Here we list effective electron mass and band gap for 11 crystals that contain hafnium. The calculations used LDA and were run in FLEUR. Before these calculations, all structures had been relaxed with PBEsol. Note on mean atomic mass: it is derived from the formula alone.

```
crystal	electron mass (mₑ)	mean atomic mass (u)	band gap (eV)
HfTiO4 (I4_1md)	1.2	48	2.3
HfNF (half-Heusler)	1.0	70	3.8
ZrHf3O8 (P-42m)	0.8	63	4.3
Zr2HfO6 (P-3m1)	0.8	51	3.3
HfO2 (fluorite)	0.8	70	3.6
HfNiSi (half-Heusler)	0.6	88	0.7
HfTiSn2O8 (I-42m)	0.5	49	2.3
Hf2SN2 (P6_3/mmc)	0.4	83	0.8
HfSiC2 (P6_3mc)	0.3	58	1.0
Mg2HfTiO6 (P4/mmm)	0.3	37	0.7
Hf3N4 (Fd-3m)	0.2	84	0.7
```

The effective electron mass is largest for HfTiO4 and smallest for Hf3N4. The values are 1.2 mₑ and 0.2 mₑ. In most cases, the effective electron mass is larger where the band gap is larger. This is a tendency, not a rule. The trend does not hold for ZrHf3O8 and HfTiO4. Band gap: 4.3 eV for ZrHf3O8, 2.3 eV for HfTiO4. Effective electron mass: 0.8 mₑ for ZrHf3O8, 1.2 mₑ for HfTiO4. So ZrHf3O8 has the larger band gap, but its effective electron mass is smaller. Expect the LDA band gaps to be smaller than measured values in most cases.